**Results for crystals of space group R-3m that contain nitrogen: Drude plasma energy, phonon-limited resistivity at 300 K, basal-plane product of resistivity and mean free path and mean nearest-neighbour distance**

For 14 crystals of space group R-3m that contain nitrogen, the Drude plasma energy, phonon-limited resistivity at 300 K, basal-plane product of resistivity and mean free path and mean nearest-neighbour distance were calculated with PBEsol, using the unnamed code, and are collected in the table below.

| crystal | Drude plasma energy (eV) | resistivity from phonons at 300 K (μΩ cm) | basal-plane product of resistivity and mean free path (×10⁻¹⁶ Ω m²) | mean nearest-neighbour distance (Å) |
|---|---|---|---|---|
| Ti3N2 | 2.50 | 52.2 | 24.3 | 2.067 |
| Ti2CN | 6.29 | 12.0 | 8.4 | 2.123 |
| Al2PN | 5.77 | 26.9 | 11.2 | 2.219 |
| ScHfN2 | 6.78 | 9.8 | 10.3 | 2.235 |
| ZrHfN2 | 8.23 | 12.7 | 7.0 | 2.251 |
| Hf3N2 | 3.20 | 35.8 | 25.0 | 2.253 |
| Hf2CN | 6.88 | 10.2 | 10.1 | 2.274 |
| YHfN2 | 6.42 | 10.7 | 12.2 | 2.293 |
| Zr2CN | 6.47 | 11.7 | 10.4 | 2.304 |
| YZrN2 | 6.21 | 12.2 | 12.0 | 2.314 |
| LaHfN2 | 5.38 | 15.8 | 12.6 | 2.337 |
| LaZrN2 | 5.48 | 16.0 | 13.1 | 2.358 |
| Hf2AlN | 4.30 | 21.9 | 16.5 | 2.403 |
| Zr2AlN | 3.94 | 27.3 | 17.9 | 2.431 |

The highest Drude plasma energy belongs to ZrHfN2, at 8.23 eV. The lowest Drude plasma energy belongs to Ti3N2, at 2.50 eV. As a tendency, a larger basal-plane product of resistivity and mean free path goes with a lower Drude plasma energy. A few crystals may depart from it. The trend does not hold for ScHfN2 and Ti2CN. Although ScHfN2 has the larger basal-plane product of resistivity and mean free path, 10.3 ×10⁻¹⁶ Ω m² compared with 8.4 ×10⁻¹⁶ Ω m², its Drude plasma energy of 6.78 eV is higher than that of Ti2CN, 6.29 eV. YHfN2 and Al2PN also go against the tendency. The basal-plane product of resistivity and mean free path of YHfN2 is larger, 12.2 ×10⁻¹⁶ Ω m² compared with 11.2 ×10⁻¹⁶ Ω m², but its Drude plasma energy is higher, with 6.42 eV against 5.77 eV for Al2PN. Along the series ScHfN2 6.78 eV, YHfN2 6.42 eV, LaHfN2 5.38 eV, where one element moves down its group, the Drude plasma energy falls at each step.